**Effective electron mass and band gap across crystals that contain osmium**

This table brings together 7 crystals that contain osmium and reports their effective electron mass and band gap, which we compute with PBE in CP2K. The calculations play no part in the mean atomic mass, which the formula already gives. Band gaps calculated with PBE are usually smaller than measured ones.

```
crystal	electron mass (mₑ)	mean atomic mass (u)	band gap (eV)
OsTeSe (Pmn2_1)	0.41	132.27	0.7
RuOsAs4 (P2/m)	0.32	98.50	0.4
OsP2 (Pnnm)	0.88	84.06	0.8
Os2P2NF (Pc)	1.07	79.24	0.4
Sr2OsH6 (Fm-3m)	0.77	41.28	2.4
SrCaOsH6 (F-43m)	0.75	36.00	2.5
Ca2OsH6 (Fm-3m)	0.73	30.71	2.7
```

On the whole, the mean atomic mass falls as the band gap rises: where the band gap is larger, the mean atomic mass is mostly lower. One exception involves OsTeSe and Os2P2NF. Although OsTeSe has the larger band gap, with 0.7 eV against 0.4 eV, its mean atomic mass of 132.27 u is higher than that of Os2P2NF, 79.24 u.